## Table of minimum direct gaps: crystals that contain tellurium

Listed here are the minimum direct gaps of 10 crystals that contain tellurium, as obtained from r2SCAN calculations run in VASP 6.6.1. Structural relaxation was done beforehand, with PBE+D3(BJ). The mean atomic mass column needs no calculation, since it follows from the formula alone.

```
crystal     structure  mean atomic mass (u)  minimum direct gap (eV)
PbBi4Te7        P-3m1                 161.4                    0.550
TeSe5              C2                  87.1                    0.562
CuSbTe2          Pnma                 110.1                    0.802
W3MoTe3Se5         Pm                 118.8                    0.814
WTeSe            P3m1                 130.1                    0.820
W3MoTe4Se4       Pmm2                 122.8                    0.972
Mo2TeS3          P3m1                  69.3                    1.035
Mo2TeSe3         P3m1                  92.7                    1.168
Al4Te2SeS        P3m1                  59.3                    1.711
TeO2             Pbca                  53.2                    2.397
```

If one sorts the crystals by mean atomic mass, the minimum direct gap mostly moves the other way: a higher mean atomic mass tends to come with a smaller minimum direct gap. One exception is W3MoTe4Se4. Its mean atomic mass is higher than that of TeSe5 (122.8 u against 87.1 u), and still its minimum direct gap, at 0.972 eV, is larger than that of TeSe5, at 0.562 eV. No crystal in the table exceeds the minimum direct gap of TeO2, which is 2.397 eV, and none falls below that of PbBi4Te7, which is 0.550 eV.